# Crystals with the rock-salt structure: lattice parameter a and density

This page collects calculated lattice parameter a and density for 9 crystals with the rock-salt structure. The calculations used RPBE+D3(BJ) as implemented in VASP.

\begin{tabular}{lrr}
\hline
crystal & a (Å) & density (g/cm³) \\
\hline
WC & 4.24 & 17.1 \\
TaN & 4.26 & 16.7 \\
WGe & 4.89 & 14.6 \\
CdO & 4.60 & 8.8 \\
GaN & 4.14 & 7.8 \\
FeO & 4.23 & 6.3 \\
MnO & 4.45 & 5.3 \\
AlN & 3.94 & 4.5 \\
CaO & 4.59 & 3.9 \\
\hline
\end{tabular}

- No clear trend connects the lattice parameter a with the density here.
- The lattice parameter a is largest for WGe and smallest for AlN, with values of 4.89 Å and 3.94 Å.
- With a lattice parameter a of 4.24 Å for WC and 4.23 Å for FeO, the two are close in lattice parameter a, yet their densities differ clearly: 17.1 g/cm³ against 6.3 g/cm³.